Calculated lattice parameter a and maximum zone-centre phonon frequency without LO shift for crystals of space group I-42m that contain selenium

For 7 crystals of space group I-42m that contain selenium, the lattice parameter a and maximum zone-centre phonon frequency without LO shift were calculated with PET-MAD-S 1.6+D3(BJ), using UPET. The results are given in the following table.

| crystal | a (Å) | max. phonon at Γ, no LO shift (cm⁻¹) |
|---|---|---|
| Li2AgPSe4 | 5.8310 | 425.5 |
| ZnAl2Se4 | 5.4177 | 416.4 |
| CdCu2SiSe4 | 5.7116 | 404.1 |
| Cu2AgPSe4 | 5.7591 | 364.1 |
| AlCd2AgSe4 | 6.0427 | 350.1 |
| AgAu2PSe4 | 5.9500 | 343.6 |
| Zn2InCuSe4 | 5.6938 | 220.9 |

The maximum zone-centre phonon frequency without LO shift does not follow the lattice parameter a in any evident way here. The lattice parameter a ranges from 5.4177 Å for ZnAl2Se4 to 6.0427 Å for AlCd2AgSe4. The 4 crystals that contain silver have a mean lattice parameter a of 5.8957 Å. The others have a mean of 5.6077 Å. CdCu2SiSe4 and Zn2InCuSe4 have nearly the same lattice parameter a (5.7116 Å and 5.6938 Å) but clearly different values of maximum zone-centre phonon frequency without LO shift (404.1 cm⁻¹ and 220.9 cm⁻¹).